## Calculated density, mean nearest-neighbour distance and band gap for a set of crystals that contain gallium

We report the density, mean nearest-neighbour distance and band gap of 10 crystals that contain gallium. All values were obtained from PBE+D3(BJ) calculations performed with GPAW.

```
crystal,structure,density (g/cm³),mean nearest-neighbour distance (Å),band gap (eV)
ScGaS3,P3m1,3.3,2.361,1.267
Ga3Sb2As,Imm2,5.4,2.535,0.000
GaIn3Te4,P3m1,5.7,2.752,0.152
GaCuI4,C2/m,5.8,2.808,0.000
Ga4Cu4Se5S3,P3m1,5.1,2.368,0.000
Al2Ga5InTe8,P3m1,5.2,2.604,0.211
Ga2Te3,R-3m,6.7,2.787,0.000
AlGa2P3,P3m1,3.5,2.369,1.513
Ga2AsP,R3m,4.7,2.400,0.909
Ga2Sb2Te3Se3,Cm,6.2,2.656,0.000
```

The mean nearest-neighbour distance generally follows the density, being larger in crystals whose density is higher. This tendency is not without exceptions. Although Ga3Sb2As has the higher density (5.4 g/cm³ against 5.2 g/cm³ for Al2Ga5InTe8), its mean nearest-neighbour distance of 2.535 Å is smaller than that of Al2Ga5InTe8, 2.604 Å. Of all entries, GaCuI4 shows the largest mean nearest-neighbour distance, 2.808 Å, whereas the mean nearest-neighbour distance of ScGaS3, 2.361 Å, is the smallest.